Listed here are 7 crystals that contain oxygen together with their band gap and effective electron mass, which were computed with PBE+U using VASP. Each structure entered these calculations after a prior relaxation with r2SCAN. Unlike the other columns, the mean atomic mass is derived from the formula rather than calculated.

```
crystal,band gap (eV),electron mass (mₑ),mean atomic mass (u)
MgTiO3 (R3c),3.97,1.86,24.0
Mg3Zn2O5 (C2/m),3.20,0.29,28.4
Sr2HfTiO6 (P4/mmm),2.75,0.65,49.8
Zr3SnPb2O9 (P-3m1),2.25,0.31,63.4
BaSn2PbO6 (P4/mmm),1.15,0.23,67.8
CuPb2TeO6 (I4/m),1.14,1.61,70.2
Hf3SnPb2O9 (P-3m1),2.20,0.28,80.8
```

There is a general tendency for the band gap to be smaller in crystals whose mean atomic mass is higher. This is not without exceptions. Hf3SnPb2O9, whose mean atomic mass of 80.8 u is higher than that of BaSn2PbO6 (67.8 u), has a band gap of 2.20 eV, which is larger than the 1.15 eV of BaSn2PbO6.